# Calculated elastic constant C44 and minimum optical phonon frequency for crystals of space group R-3m

What follows is a table of elastic constant C44 and minimum optical phonon frequency for 10 crystals of space group R-3m, computed with GFN1-xTB in tblite.

```
crystal   C44 (GPa)  min. optical phonon at Γ (cm⁻¹)
ZnPb6Se7       12.8                              -25
ZnPb3Se4       20.3                              -33
HfTi6C7       138.7                               76
Cu2ICl         25.0                               87
GeC            71.2                              130
CuAg3Cl4       23.9                               45
HfTi4N5       108.4                               81
Ag2ICl         17.7                               61
Ti5C2N3       109.6                               99
ZrSi5N8       139.1                              154
```

- The minimum optical phonon frequency and the elastic constant C44 mostly move together in this table, with a higher minimum optical phonon frequency usually meaning a higher elastic constant C44.
- The tendency does not hold for GeC and HfTi6C7. Although GeC has a higher minimum optical phonon frequency (130 cm⁻¹ against 76 cm⁻¹), its elastic constant C44 (71.2 GPa) is lower than that of HfTi6C7 (138.7 GPa).
- Averaged over the 3 crystals that contain nitrogen, the minimum optical phonon frequency is 111 cm⁻¹. For the remaining crystals the mean is 49 cm⁻¹.
- The minimum optical phonon frequency ranges from -33 cm⁻¹ for ZnPb3Se4 up to 154 cm⁻¹ for ZrSi5N8.

When you read the phonon frequencies below, look out for negative values. They stand for imaginary frequencies, and they tell us that the structure is not stable as it is.